A table of mean nearest-neighbour distance, density and formation energy for crystals that contain hafnium

Using VASP with PBEsol, the mean nearest-neighbour distance, density and formation energy of 14 crystals that contain hafnium were calculated, and they are listed in the following table. The mean atomic mass was not calculated with the method above. It follows from the chemical formula. Some of the crystals considered here exist only on paper, and the calculations do not show whether all of them can be made.

```
crystal               mean atomic mass (u)  mean nearest-neighbour distance (Å)  density (g/cm³)  formation energy (eV/atom)
KLuHf2Se6 (Amm2)                     104.5                                2.685            6.228                       -1.21
HfTiV2Si4 (R3m)                       55.1                                2.494            6.232                       -0.41
HfTaAl4C5 (R3m)                       47.9                                2.049            6.986                       -0.36
Hf3Nb3Al6C10 (P-3m1)                  49.8                                2.100            7.269                       -0.48
Sr3Hf2TaO9 (P-3m1)                    63.0                                2.188            7.753                       -3.30
HfNb2WO8 (Pmmm)                       56.3                                2.013            7.965                       -2.64
HfCdO3 (I4/mcm)                       67.8                                2.118            8.943                       -2.51
Sc2Hf3C4O (R3m)                       68.9                                2.242            9.401                       -1.29
HfTiBC (Pc)                           62.3                                2.007            9.478                       -0.64
Hf3VO8 (Pmmm)                         59.5                                2.113            9.782                       -3.21
HfTiN2 (P3m1)                         63.6                                2.167           10.190                       -1.94
ScHf3N (Cmcm)                        118.9                                2.345           11.032                       -0.80
HfPdGe (P4/nmm)                      119.2                                2.605           11.250                       -0.36
ZrHf2W2N5 (Imm2)                      88.6                                2.178           13.561                       -1.24
```

The mean atomic mass and the mean nearest-neighbour distance tend to rise together: a higher mean atomic mass usually goes with a larger mean nearest-neighbour distance. The tendency does not hold for HfCdO3 and HfTiV2Si4. Although the mean atomic mass of HfCdO3 is higher (67.8 u against 55.1 u), its mean nearest-neighbour distance is smaller (2.118 Å against 2.494 Å).